## Results for crystals of space group P4mm: formation energy and Young's modulus

Calculated formation energy and Young's modulus for 13 crystals of space group P4mm are tabulated here. Method: MACE-MPA-0, program: MACE 0.3.16.

```
crystal,formation energy (eV/atom),Young's modulus (GPa)
Mn2Cu2SbAs,0.04,39.1
Ni3Ag3Sb2,0.04,58.5
InCu9SnSb,0.05,87.3
NiCu2Ag,0.11,121.6
Co2CuAg,0.19,122.5
Al2CoPt3,-0.66,136.1
Ti7Al4Cu3,-0.27,142.3
Sr2HfTiO6,-3.40,203.3
Mn3In2Ru3C2,0.02,222.3
FeCo2Ni2Pt3,-0.08,229.1
ZnCo3PdPt3,-0.17,239.3
Al2CoRu,-0.63,286.9
Hf3MoC2N2,-1.09,378.1
```

Co2CuAg has the highest formation energy (0.19 eV/atom), Sr2HfTiO6 the lowest (-3.40 eV/atom). In most cases a higher formation energy comes with a lower Young's modulus. The comparison between FeCo2Ni2Pt3 and Al2CoPt3 breaks the pattern. The formation energy is -0.08 eV/atom for FeCo2Ni2Pt3 and -0.66 eV/atom for Al2CoPt3, but the Young's modulus of FeCo2Ni2Pt3, 229.1 GPa, is higher than the 136.1 GPa found for Al2CoPt3.